Below you'll find the lattice parameter b, bulk modulus, lattice parameter a and estimated Vickers hardness of 9 crystals of space group Pm that contain arsenic. Everything was calculated in UPET at the PET-MAD-S 1.6 level.

```
crystal         b (Å)  bulk modulus (GPa)   a (Å)  estimated Vickers hardness (GPa)
AlGa5As3P2N     3.829                78.8  6.6306                              6.96
Al6As5P         3.992                69.6  6.9154                              6.18
Al6SbAs2P3      3.988                68.7  6.9484                              6.11
Al6Sb2AsP3      4.044                65.5  7.0575                              5.72
AlIn4SbAsP3     4.210                59.9  7.3190                              4.27
Al2In8Sb3AsP6   4.237                57.9  7.3487                              4.05
AlGa7Sb4As4     4.175                57.1  7.2327                              5.27
AlGaIn2SbAs3    4.187                56.6  6.9504                              4.43
Al2GaIn2Sb3As2  4.321                52.5  7.5023                              4.11
```

- Lattice parameter b and estimated Vickers hardness mostly pull in opposite directions in this table.
- Al6As5P and Al6SbAs2P3 don't follow the trend. The lattice parameter b of Al6As5P is 3.992 Å, that of Al6SbAs2P3 3.988 Å, yet Al6As5P has the higher estimated Vickers hardness: 6.18 GPa against 6.11 GPa.
- AlGa5As3P2N has the highest estimated Vickers hardness here, 6.96 GPa. At the other end is Al2In8Sb3AsP6, with 4.05 GPa.
- Take the 4 crystals that contain indium: mean estimated Vickers hardness 4.21 GPa. The others: mean estimated Vickers hardness 6.05 GPa.